# Calculated band gap, ionisation energy and electron affinity of films that contain arsenic

The table lists the band gap, ionisation energy and electron affinity of 9 films that contain arsenic, calculated with PBE+D3(BJ) in VASP 6.6.1. Relaxed structures from r2SCAN served as input for the calculations reported here.

<table>
<tr><th>crystal</th><th>crystal structure</th><th>film</th><th>band gap (eV)</th><th>ionisation energy (eV)</th><th>electron affinity (eV)</th></tr>
<tr><td>AlGa2Sb2As(100)</td><td>Imm2</td><td>8.6 Å</td><td>0.507</td><td>4.642</td><td>4.14</td></tr>
<tr><td>AlGaIn4As6(010)</td><td>Cm</td><td>18.9 Å</td><td>0.515</td><td>4.798</td><td>4.28</td></tr>
<tr><td>GaInAs2(11-20)</td><td>R3m</td><td>12.5 Å</td><td>0.733</td><td>4.856</td><td>4.12</td></tr>
<tr><td>Al4Sb3As(11-20)</td><td>R3m</td><td>8.5 Å</td><td>0.868</td><td>4.965</td><td>4.10</td></tr>
<tr><td>Al5SbAs3P(11-20)</td><td>R3m</td><td>8.1 Å</td><td>0.979</td><td>5.154</td><td>4.17</td></tr>
<tr><td>GaAs(11-20)</td><td>wurtzite</td><td>8.1 Å</td><td>1.446</td><td>5.177</td><td>3.73</td></tr>
<tr><td>AlGaInAs3(11-20)</td><td>P3m1</td><td>4.1 Å</td><td>1.756</td><td>5.345</td><td>3.59</td></tr>
<tr><td>Ga2BAs3(11-20)</td><td>P3m1</td><td>3.9 Å</td><td>1.664</td><td>5.416</td><td>3.75</td></tr>
<tr><td>Al5AsP4(100)</td><td>Imm2</td><td>7.8 Å</td><td>1.426</td><td>5.663</td><td>4.24</td></tr>
</table>

Of all entries, AlGaIn4As6(010) has the largest electron affinity, at 4.28 eV, and AlGaInAs3(11-20) the smallest, at 3.59 eV. A tendency is seen for the electron affinity to be smaller where the band gap is larger.

An exception to this tendency is Al5AsP4(100): its band gap is larger than that of GaInAs2(11-20) (1.426 eV against 0.733 eV), yet its electron affinity is larger (4.24 eV against 4.12 eV). Of the crystals listed, 6 contain gallium. Their mean electron affinity is 3.94 eV, against 4.17 eV for the remaining entries.